Table of elastic constant C12, Young's modulus and minimum optical phonon frequency for crystals of three elements

Listed here are 12 crystals of three elements with their elastic constant C12, Young's modulus and minimum optical phonon frequency. These are calculated values, obtained with LDA in GPAW 26.7.0, not measurements.

```
crystal,structure,C12 (GPa),Young's modulus (GPa),min. optical phonon at Γ (cm⁻¹)
SbAsO4,I4_1/a,174,49.98,-37
BaLiBi,P6_3/mmc,14,59.50,55
Cd2SnS3,P-3m1,60,90.61,70
SrCu2Se2,I4/mmm,31,68.66,79
HfPI,P3m1,24,62.51,85
SnSiO4,I4_1md,19,281.45,148
HfTiN2,P-6m2,169,427.09,197
Fe2CoGe,F-43m,224,227.42,224
TiRhAs,half-Heusler,155,164.29,224
TiAlAu,half-Heusler,111,161.27,237
LiAlSn,half-Heusler,33,85.98,265
B2PN,R3m,101,464.02,294
```

- Of the crystals listed, B2PN has the highest Young's modulus, at 464.02 GPa, and SbAsO4 has the lowest Young's modulus, at 49.98 GPa.
- The Young's modulus and the minimum optical phonon frequency tend to go together here. Where the Young's modulus is higher, the minimum optical phonon frequency is mostly higher as well.
- SnSiO4 and LiAlSn show an exception. The Young's modulus is higher for SnSiO4 (281.45 GPa, against 85.98 GPa for LiAlSn), yet the minimum optical phonon frequency of SnSiO4 is lower: 148 cm⁻¹ against 265 cm⁻¹.

The frequencies in this table follow the common convention that imaginary values are printed with a minus sign. Whenever one appears, the structure it belongs to is not stable in this form.